Calculated phonon-limited electron mobility at 300 K and effective electron mass of crystals that contain scandium

Calculations with r2SCAN in VASP provided the phonon-limited electron mobility at 300 K and effective electron mass of the 11 crystals that contain scandium listed here. The mobility also draws on other calculations: HSE06 bands from VASP, and GGA electron–phonon couplings from Quantum ESPRESSO.

| crystal | electron mobility at 300 K (cm²/(V s)) | electron mass (mₑ) |
|---|---|---|
| ScPdP (half-Heusler) | 60.87 | 1.0 |
| Sc2TeS2 (Immm) | 56.14 | 0.7 |
| ScAuO2 (R-3m) | 117.02 | 0.6 |
| Sc2AlInN4 (Cm) | 199.64 | 0.5 |
| YSc2InN4 (Cm) | 252.48 | 0.4 |
| ScN (P6_3/mmc) | 278.93 | 0.4 |
| ScAlN2 (C2/m) | 282.28 | 0.4 |
| YSc2InN4 (Cmmm) | 222.69 | 0.3 |
| YSc2InN4 (P2/m) | 385.44 | 0.3 |
| Sc2AlGaN4 (P3m1) | 489.72 | 0.3 |
| ScAlIn2N4 (Cm) | 777.98 | 0.2 |

As a tendency, the effective electron mass is smaller for the crystals with a higher phonon-limited electron mobility at 300 K. The tendency fails for ScAlN2 and YSc2InN4 (Cmmm). Although ScAlN2 has the higher phonon-limited electron mobility at 300 K, 282.28 cm²/(V s) against 222.69 cm²/(V s), its effective electron mass of 0.4 mₑ is larger than the 0.3 mₑ of YSc2InN4 (Cmmm). Of the crystals listed, ScAlIn2N4 has the highest phonon-limited electron mobility at 300 K (777.98 cm²/(V s)) and Sc2TeS2 the lowest (56.14 cm²/(V s)).

Calculations of this kind cannot tell whether each of these crystals can be prepared, and some of them exist only on paper.